We calculated the band gaps of 8 crystals that contain tellurium with vdW-DF-cx, running the calculations in SIESTA 5.4.2. The table gathers the results. The structures used here were relaxed beforehand with r2SCAN, another method. The mean atomic mass is listed for convenience. It is taken from the formula, not from the calculations.

```
crystal         structure  band gap (eV)  mean atomic mass (u)
CdHg5Te6             P31m            0.0                   157
Cd5Hg3Te8              Pm            0.2                   137
Cd2HgTe3           Cmc2_1            0.3                   135
Cd5HgTe6             P31m            0.5                   127
Mg2Cd2HgTe5            C2            1.1                   111
Mg2Cd2HgTe3Se2         C2            1.0                   101
Mg2Cd2HgTe2Se3         P1            1.0                    97
Mg2Cd2HgTeSe4          C2            1.1                    92
```

There is a tendency here, though not a strict law. A larger band gap generally goes with a lower mean atomic mass. Mg2Cd2HgTe5 and Mg2Cd2HgTe2Se3 run against this tendency. Mg2Cd2HgTe5 has the larger band gap of the two (1.1 eV and 1.0 eV), while its mean atomic mass is higher (111 u and 97 u). Group the crystals by whether they contain magnesium. The 4 that do have a mean band gap of 1.1 eV, the others one of 0.2 eV.